Calculated minimum direct gaps for crystals that contain lanthanum

SCAN calculations in VASP 6.6.1 supplied the minimum direct gaps of the 9 crystals that contain lanthanum in the following table. Geometries were taken from a prior relaxation with PBEsol. Unlike the other quantities, the mean atomic mass requires no calculation beyond the formula. The calculations cannot tell whether each of these crystals can be made, and a number of them are purely hypothetical.

<table>
<tr><th>crystal</th><th>structure</th><th>minimum direct gap (eV)</th><th>mean atomic mass (u)</th></tr>
<tr><td>LaY3O6</td><td>Cm</td><td>4.70</td><td>50.2</td></tr>
<tr><td>LaGaO3</td><td>R-3c</td><td>4.52</td><td>51.3</td></tr>
<tr><td>La2O3</td><td>P-3m1</td><td>4.35</td><td>65.2</td></tr>
<tr><td>LaAlO3</td><td>cubic perovskite</td><td>4.15</td><td>42.8</td></tr>
<tr><td>LaSb5O12</td><td>R-3m</td><td>3.81</td><td>52.2</td></tr>
<tr><td>LaTaSiGeO8</td><td>I-4m2</td><td>3.59</td><td>45.7</td></tr>
<tr><td>KLaTiO4</td><td>P4/nmm</td><td>3.05</td><td>41.4</td></tr>
<tr><td>LaAl2BiO6</td><td>I-42m</td><td>2.94</td><td>49.8</td></tr>
<tr><td>LaNbSi2O8</td><td>I-4m2</td><td>2.85</td><td>34.7</td></tr>
</table>

The minimum direct gap and the mean atomic mass broadly go together: crystals whose minimum direct gap is larger mostly have a higher mean atomic mass. LaY3O6 and La2O3 do not fit the pattern. With 4.70 eV, LaY3O6 has a larger minimum direct gap than La2O3 with 4.35 eV, yet the mean atomic mass of LaY3O6 (50.2 u) is lower than that of La2O3 (65.2 u). Another exception is found for LaAlO3 and LaAl2BiO6. The minimum direct gap of LaAlO3 (4.15 eV) is larger than that of LaAl2BiO6 (2.94 eV), whereas the mean atomic mass of LaAlO3, at 42.8 u, is lower than the 49.8 u obtained for LaAl2BiO6. The minimum direct gap ranges from 2.85 eV for LaNbSi2O8 to 4.70 eV for LaY3O6.